A look at crystals of the CsCl type through their lattice parameter a and density

Using VASP and the r2SCAN method, we computed the lattice parameter a and density for 16 crystals of the CsCl type, and the table gathers them in one place.

| crystal | a (Å) | density (g/cm³) |
|---|---|---|
| TiTc | 3.0926 | 8.184 |
| ZnAg | 3.1446 | 9.252 |
| NiO | 2.5886 | 7.151 |
| CdPd | 3.2456 | 10.628 |
| SrMg | 4.1960 | 2.516 |
| RuSi | 2.9165 | 8.645 |
| ScZn | 3.3347 | 4.941 |
| GaBi | 3.6956 | 9.169 |
| GdMg | 3.8291 | 5.370 |
| VCr | 2.8948 | 7.052 |
| LuAg | 3.5289 | 10.688 |
| TaNb | 3.3033 | 12.616 |
| ScRh | 3.2152 | 7.387 |
| YNb | 3.6146 | 6.393 |
| ZrZn | 3.3246 | 7.077 |
| MgCu | 3.1153 | 4.825 |

There is no evident pattern connecting the lattice parameter a with the density among these crystals. If we separate the 3 crystals that contain magnesium from the rest, the mean density comes to 4.237 g/cm³ for that group and 8.399 g/cm³ for the others. The density ranges from 2.516 g/cm³ for SrMg up to 12.616 g/cm³ for TaNb. Compare ZnAg and MgCu. Their lattice parameter a hardly differs, at 3.1446 Å and 3.1153 Å, while their density is clearly apart, at 9.252 g/cm³ and 4.825 g/cm³.